**Results for crystals of space group R-3m: longitudinal speed of sound and Debye temperature**

We report the calculated longitudinal speed of sound and Debye temperature of 17 crystals of space group R-3m. All values come from SevenNet-0 runs in SevenNet.

| crystal | longitudinal speed of sound (km/s) | elastic Debye temperature (K) |
|---|---|---|
| Mg2Ni3N | 6.3 | 464.18 |
| Nb2Fe3Mo | 5.4 | 356.67 |
| Hf6TaC7 | 6.0 | 482.86 |
| NdSiO | 4.7 | 311.63 |
| RbKSn2O3 | 2.9 | 202.73 |
| HfSnS4 | 4.5 | 226.90 |
| TiCrC2 | 8.5 | 685.80 |
| FeRu | 6.0 | 287.98 |
| In2PTe | 3.5 | 214.50 |
| CsNaF2 | 3.1 | 190.79 |
| Cd2SeS | 3.9 | 227.91 |
| GdSiO | 4.2 | 274.41 |
| TaCo2Ni | 5.1 | 304.75 |
| FePd | 4.2 | 312.42 |
| Al3GaH12 | 6.1 | 545.01 |
| Hf6TiC7 | 6.2 | 510.80 |
| Au4Ru | 3.0 | 153.67 |

A higher Debye temperature mostly goes with a higher longitudinal speed of sound. The trend does not hold for FePd and FeRu. Although the Debye temperature of FePd is higher (312.42 K versus 287.98 K), its longitudinal speed of sound, 4.2 km/s, is lower than that of FeRu, 6.0 km/s. A mean longitudinal speed of sound of 6.9 km/s is found for the 3 crystals that contain carbon, against 4.5 km/s for all others.